For 7 crystals that contain titanium, the volume per atom and density of states near the Fermi level were calculated with BEEF-vdW in VASP 6.6.1 and are given in the table. The mean atomic mass column is derived from the formula, not from the calculations.

\begin{tabular}{lrrrr}
\hline
crystal & structure & mean atomic mass (u) & volume per atom (Å³) & DOS within 0.2 eV of the Fermi level (states/eV per atom) \\
\hline
TiTa2Si6 & C222 & 64.3 & 14.4 & 0.25 \\
TiNbAlW & P4mm & 87.9 & 16.6 & 0.58 \\
Hf2TiC3 & I4/mmm & 73.5 & 11.9 & 0.14 \\
Ti3NiS6 & R-3 & 39.5 & 17.2 & 0.39 \\
TiNb2Si6 & C222 & 44.7 & 14.5 & 0.26 \\
TiTaRu2 & Heusler & 107.7 & 15.4 & 1.01 \\
TiV2Si6 & C222 & 35.4 & 13.1 & 0.35 \\
\hline
\end{tabular}

The density of states near the Fermi level and the volume per atom tend to rise together across the table. The tendency does not hold for TiTaRu2 and Ti3NiS6. Although TiTaRu2 has a higher density of states near the Fermi level, 1.01 states/eV per atom against 0.39 states/eV per atom, its volume per atom of 15.4 Å³ is smaller than the 17.2 Å³ of Ti3NiS6. Among these crystals, the density of states near the Fermi level is highest for TiTaRu2 (1.01 states/eV per atom) and lowest for Hf2TiC3 (0.14 states/eV per atom).